### Volume per atom and density for a set of elemental crystals

In this exercise we examine 10 elemental crystals. The table reports their volume per atom and density, each calculated with revPBE+D4 as implemented in VASP 6.6.1.

```
crystal      volume per atom (Å³)  density (g/cm³)
Pb (bcc)                    30.29             11.4
Bi (bcc)                    30.03             11.6
Sn (C2/m)                   26.48              7.4
Sb (I4/mmm)                 25.86              7.8
Sb (hcp)                    25.49              7.9
Zr (hcp)                    23.30              6.5
Ga (C2/c)                   17.50              6.6
Pt (bcc)                    15.23             21.3
Ru (hcp)                    13.48             12.4
Fe (hcp)                     9.97              9.3
```

Of the crystals in the table, Pt has the highest density, at 21.3 g/cm³, and Zr the lowest, at 6.5 g/cm³. No clear tendency links the volume per atom with the density in this set of crystals. Density follows directly from two quantities: the mean atomic mass and the volume per atom. Dividing the former, in u, by the latter, in Å³, and multiplying by 1.6605 yields the density in g/cm³.